Ionisation energy, minimum direct gap, electron affinity and mean nearest-neighbour distance of films with (110) faces

This brief covers 7 films with (110) faces. For each, it gives ionisation energy, minimum direct gap, electron affinity and mean nearest-neighbour distance. The values come from PBEsol calculations run in VASP 6.6.1.

| crystal | crystal structure | film | ionisation energy (eV) | minimum direct gap (eV) | electron affinity (eV) | mean nearest-neighbour distance (Å) |
|---|---|---|---|---|---|---|
| CuSi2N3(110) | Cmc2_1 | 14.2 Å | 4.707 | 2.2 | 2.55 | 1.7448 |
| GaAlN2(110) | – | 10 Å, Al at the surface | 4.395 | 1.4 | 3.73 | 2.0471 |
| Li2ClF(110) | P4/mmm | 21.2 Å | 7.421 | 6.3 | 1.19 | 2.1137 |
| Cs2PtF6(110) | Fm-3m | 6.3 Å | 6.460 | 2.7 | 3.71 | 2.1890 |
| TiSnS4(110) | Imma | 7.5 Å | 6.096 | 0.6 | 5.50 | 2.3822 |
| AlAgSe2(110) | I-42d | 10.4 Å | 5.810 | 1.7 | 4.15 | 2.4184 |
| MgCdSe2(110) | I-42d | 8.5 Å | 6.062 | 2.0 | 4.03 | 2.5450 |

The trend is negative. A larger electron affinity usually comes with a smaller minimum direct gap. The trend fails for Cs2PtF6(110) and CuSi2N3(110). By electron affinity, Cs2PtF6(110) is ahead: 3.71 eV against 2.55 eV. By minimum direct gap, the result is larger for Cs2PtF6(110): 2.7 eV against 2.2 eV. At the top of the electron affinity range is TiSnS4(110), with 5.50 eV. At the bottom is Li2ClF(110), with 1.19 eV.